### Films that contain indium: mean nearest-neighbour distance, ionisation energy and electron affinity

GPAW was used to calculate mean nearest-neighbour distance, ionisation energy and electron affinity at the PBEsol level for 13 films that contain indium, and the table reports the values obtained.

| crystal | crystal structure | film | mean nearest-neighbour distance (Å) | ionisation energy (eV) | electron affinity (eV) |
|---|---|---|---|---|---|
| InTlS2(11-20) | P6_3/mmc | 3.8 Å | 2.64 | 5.71 | 3.730 |
| In2Ge2O7(110) | C2/m | 5.2 Å | 1.84 | 7.47 | 5.822 |
| In3Sb2As(010) | Imm2 | 20.3 Å | 2.69 | 4.57 | 4.434 |
| InAuSb2(11-20) | P3m1 | 6.4 Å | 2.68 | 4.69 | 4.642 |
| InP(11-20) | wurtzite | 6.2 Å | 2.52 | 5.51 | 4.307 |
| InTlTe2(101) | I4/mcm | 8.1 Å | 2.88 | 4.79 | 3.982 |
| AlInSbP(11-20) | R3m | 4.3 Å | 2.44 | 5.32 | 3.747 |
| InI(001) | – | 12 Å, In at the surface | 3.19 | 5.13 | 3.691 |
| AlInSbAs(11-20) | R3m | 4.3 Å | 2.53 | 5.22 | 3.703 |
| GaIn2Sb3(11-20) | P3m1 | 6.8 Å | 2.73 | 4.64 | 4.549 |
| AlInAsP(11-20) | R3m | 6.1 Å | 2.43 | 5.31 | 4.884 |
| In3SbP2(100) | I-4m2 | 6.5 Å | 2.59 | 4.72 | 4.651 |
| GaIn2SbAs2(100) | Imm2 | 6.5 Å | 2.56 | 4.89 | 4.627 |

- Of all entries, In2Ge2O7(110) has the highest ionisation energy, 7.47 eV, and In3Sb2As(010) the lowest, 4.57 eV.
- Mean nearest-neighbour distance and ionisation energy tend to move in opposite directions in this table.
- InI(001) and InAuSb2(11-20) deviate from this tendency. InI(001) has the larger mean nearest-neighbour distance of the two (3.19 Å against 2.68 Å), yet its ionisation energy is higher than that of InAuSb2(11-20) (5.13 eV against 4.69 eV).